## Point defects in crystals that contain oxygen with their calculated maximum gap near the Fermi level, maximum shift of a host atom and outward shift of the neighbours

The table lists the maximum gap near the Fermi level, maximum shift of a host atom and outward shift of the neighbours of 14 point defects in crystals that contain oxygen. All values were calculated with PBEsol in VASP.

```
crystal	crystal structure	defect	max. gap near the Fermi level (eV)	max. shift of a host atom (Å)	mean outward shift of neighbours (Å)
Al2GaInO6	R3	In-on-Al antisite (site 2 of 2), cell of 40 atoms	3.0	0.229	0.2
TiO2	Pbcn	Ti vacancy, cell of 23 atoms	2.2	0.292	0.2
BiSbO4	Cmmm	O vacancy (2-fold site), cell of 23 atoms	1.4	0.448	0.1
ZrHfGe2O8	P422	Ge vacancy, cell of 23 atoms	3.2	0.163	0.1
ZnGa4CdO8	F-43m	Zn-on-Ga antisite, cell of 28 atoms	1.6	0.069	0.1
LaNbO4	C2/c	O vacancy (4-fold site), cell of 23 atoms	2.6	0.132	0.0
ZrHf2TiO8	I-4	Zr-on-Hf antisite (4-fold site), cell of 24 atoms	3.4	0.016	0.0
Ba3ZrSn2O9	P4/mmm	Zr-on-Sn antisite, cell of 30 atoms	2.7	0.027	0.0
HfSnO4	Cmmm	Sn-on-Hf antisite, −0.75% biaxial strain in the (001) plane, cell of 24 atoms	2.2	0.011	0.0
Ba2ZrSnO6	Fm-3m	Zr-on-Ba antisite, cell of 40 atoms	3.3	0.523	-0.1
ZrTiPb2O6	P4mm	Zr-on-Pb antisite (site 2 of 2), cell of 30 atoms	2.4	0.666	-0.1
HfGeO4	Cmmm	O vacancy (next to 1 Ge and 2 Hf), cell of 23 atoms	1.8	0.532	-0.1
SnSiO4	C222_1	Si-on-Sn antisite, cell of 24 atoms	3.3	0.354	-0.3
Na2Zn2O3	P2_1/c	O vacancy (6-fold site), cell of 27 atoms	1.6	0.519	-0.5
```

Knowing the maximum gap near the Fermi level of a crystal here says little about its maximum shift of a host atom. The mean maximum gap near the Fermi level is 3.0 eV for the 5 crystals that contain zirconium and 2.2 eV for all others. Among these crystals, the Zr-on-Hf antisite in ZrHf2TiO8 has the largest maximum gap near the Fermi level (3.4 eV) and the O vacancy in BiSbO4 the smallest maximum gap near the Fermi level (1.4 eV).